## A table of crystals that contain indium with their minimum direct gap and effective electron mass

We consider 8 crystals that contain indium. Their minimum direct gap and effective electron mass, given in the table, are results of PW91 calculations carried out in GPAW. The crystal structures used here had previously been relaxed with PBEsol. The mean atomic mass is given for reference. It is determined by the formula rather than by the calculations.

```
crystal     structure  minimum direct gap (eV)  electron mass (mₑ)  mean atomic mass (u)
AlInO3           R-3c                     2.20               0.286                  38.0
Al3InSn2O8         Cm                     1.69               0.334                  40.1
AlGaIn2O6       P-6m2                     2.19               0.239                  42.2
AlGaInN3       Cmc2_1                     1.47               0.177                  42.3
ScInCu2O4        P312                     1.33               0.623                  43.9
YGa2InN4         P3m1                     0.83               0.136                  49.9
In2O3          P3_121                     0.49               0.129                  55.5
AlGaInAs3        Imm2                     0.50               0.040                  72.7
```

The mean atomic mass and the effective electron mass tend to move in opposite directions: where the mean atomic mass is higher, the effective electron mass is mostly smaller. The tendency does not hold in every case. Compare ScInCu2O4 and AlInO3: the former has the higher mean atomic mass (43.9 u against 38.0 u), but its effective electron mass is larger (0.623 mₑ against 0.286 mₑ). The mean effective electron mass is 0.322 mₑ among the 5 crystals that contain oxygen and 0.118 mₑ among the rest. The effective electron mass is largest for ScInCu2O4, which reaches 0.623 mₑ, and smallest for AlGaInAs3, which has 0.040 mₑ.